## Minimum direct gap and effective hole mass for a set of crystals that contain arsenic

The table lists the minimum direct gap and effective hole mass of 9 crystals that contain arsenic, calculated with r2SCAN in VASP 6.6.1. The crystal structures had been relaxed beforehand with LDA.

```
crystal       structure  minimum direct gap (eV)  hole mass (mₑ)
In3As2P            Imm2                      0.6            0.10
In2AsP             P3m1                      0.7            0.16
AlGaSbAs           P3m1                      0.8            0.19
Ga2AsP             P3m1                      1.1            0.24
AlGa5AsP5            Cm                      1.3            0.25
AlGaIn2As2P2       Pmm2                      1.4            0.20
AlGa4As3P2          R3m                      1.5            0.20
Ga5AsP4             R3m                      1.8            0.23
WAs2O7           P2_1/c                      3.1            1.92
```

The largest minimum direct gap in the table belongs to WAs2O7, at 3.1 eV. The smallest minimum direct gap belongs to In3As2P, at 0.6 eV. Where the minimum direct gap is larger, the effective hole mass is usually larger as well. The tendency does not hold for AlGa4As3P2 and Ga2AsP. The minimum direct gap of AlGa4As3P2 is larger, 1.5 eV against 1.1 eV, but its effective hole mass, 0.20 mₑ, is smaller than that of Ga2AsP, 0.24 mₑ. The tendency also fails for Ga5AsP4 relative to AlGa5AsP5. With a larger minimum direct gap of 1.8 eV compared with 1.3 eV, Ga5AsP4 nevertheless shows a smaller effective hole mass, 0.23 mₑ against 0.25 mₑ.